Consider the 10 crystals of space group R-3m in the table below, whose density of states near the Fermi level and Fermi velocity have been obtained from SCAN calculations run in VASP. The calculations were done on structures relaxed beforehand with a separate method, PBEsol. Note that the column for the mean atomic mass comes from the formula alone and not from the calculations.

| crystal | mean atomic mass (u) | DOS within 0.2 eV of the Fermi level (states/eV per atom) | mean Fermi velocity (×10⁵ m/s) |
|---|---|---|---|
| MgSiP2 | 29 | 0.31 | 5.873 |
| MgSiAs2 | 51 | 0.36 | 6.753 |
| CaGe2 | 62 | 0.15 | 4.500 |
| Mo2N | 69 | 0.53 | 4.190 |
| AlIn | 71 | 0.42 | 14.272 |
| MgSiSb2 | 74 | 0.48 | 7.828 |
| CoMo | 77 | 0.76 | 5.329 |
| ZnSnTe2 | 110 | 0.31 | 8.144 |
| FeAu | 126 | 0.78 | 4.279 |
| IrRu | 147 | 0.83 | 7.394 |

The density of states near the Fermi level ranges from 0.15 states/eV per atom for CaGe2 up to 0.83 states/eV per atom for IrRu. The mean atomic mass and the density of states near the Fermi level tend to rise together: where the mean atomic mass is higher, the density of states near the Fermi level is usually higher too. ZnSnTe2 and Mo2N go against this tendency. ZnSnTe2 has the higher mean atomic mass (110 u against 69 u), yet its density of states near the Fermi level is lower: 0.31 states/eV per atom against 0.53 states/eV per atom. Consider MgSiP2 0.31 states/eV per atom, MgSiAs2 0.36 states/eV per atom, MgSiSb2 0.48 states/eV per atom. Here one element moves down its group while the rest stays the same, and the density of states near the Fermi level grows with every step.